**Density, maximum atomic spin moment and density of states near the Fermi level across crystals that contain gadolinium**

Below are density, maximum atomic spin moment and density of states near the Fermi level of 10 crystals that contain gadolinium. The values come from PBEsol calculations run in VASP. The mass column is derived from the formula alone.

```
crystal       structure  density (g/cm³)  max. spin moment of an atom (μB)  mean atomic mass (u)  DOS within 0.2 eV of the Fermi level (states/eV per atom)
CaGdCuO4           I4mm              6.6                             6.777                    46                                                       0.26
GdScSi4           I-4m2              4.9                             6.728                    52                                                       0.42
GdAl3Ni            I4mm              5.6                             6.833                    59                                                       0.50
BaGdSi4            Immm              5.2                             6.747                    68                                                       0.51
GdAl2       cubic Laves              5.8                             6.923                    70                                                       0.53
LaGdRu4Si4         Cmmm              8.0                             6.807                    81                                                       0.53
GdN           NiAs type              9.4                             6.799                    86                                                       0.05
GdRu3Si2         P6/mmm              9.0                             6.811                    86                                                       0.88
GdRu2Ge2         I4/mmm              9.6                             6.802                   101                                                       0.58
LaGdAu4           F-43m             14.2                             6.753                   181                                                       1.12
```

Of all entries, GdAl2 shows the largest maximum atomic spin moment (6.923 μB) and GdScSi4 the smallest (6.728 μB). No clear link between density of states near the Fermi level and maximum atomic spin moment appears in these data.